## Computed density of states near the Fermi level and mean nearest-neighbour distance for a set of films with (10-11) faces

The following table gives calculated values for the density of states near the Fermi level and mean nearest-neighbour distance of 11 films with (10-11) faces. The calculations were carried out in VASP 6.6.1 with PBEsol.

| crystal | crystal structure | film | DOS within 0.2 eV of the Fermi level (states/eV per atom) | mean nearest-neighbour distance (Å) |
|---|---|---|---|---|
| Y(10-11) | hcp | 5.4 Å | 2.34 | 3.3418 |
| MgAl2(10-11) | P-3m1 | 10.1 Å | 0.46 | 2.8331 |
| Ca2P(10-11) | R-3m | 10.6 Å | 0.55 | 2.7540 |
| Te6Se(10-11) | – | 15 Å, Se at the surface | 0.47 | 2.7504 |
| Pd2Pt3(10-11) | R-3m | 7.1 Å | 1.81 | 2.6703 |
| PdIr(10-11) | R-3m | 7.1 Å | 1.36 | 2.6307 |
| PtTe(10-11) | R-3m | 10.1 Å | 0.56 | 2.5707 |
| NiTe2(10-11) | CdI2 type | 11.1 Å | 0.52 | 2.5136 |
| FeNi(10-11) | R-3m | 4.3 Å | 1.21 | 2.3846 |
| Al3Ni2(10-11) | R-3m | 4.7 Å | 0.58 | 2.3307 |
| Ni3S2(10-11) | R32 | 12.0 Å | 0.49 | 2.1982 |

The density of states near the Fermi level ranges from 0.46 states/eV per atom for MgAl2(10-11) to 2.34 states/eV per atom for Y(10-11). If we compare mean nearest-neighbour distance and density of states near the Fermi level, no consistent pattern emerges in this set. If we separate the 3 crystals that contain tellurium from the rest, we find an average density of states near the Fermi level of 0.52 states/eV per atom for this group and 1.10 states/eV per atom for the remaining crystals.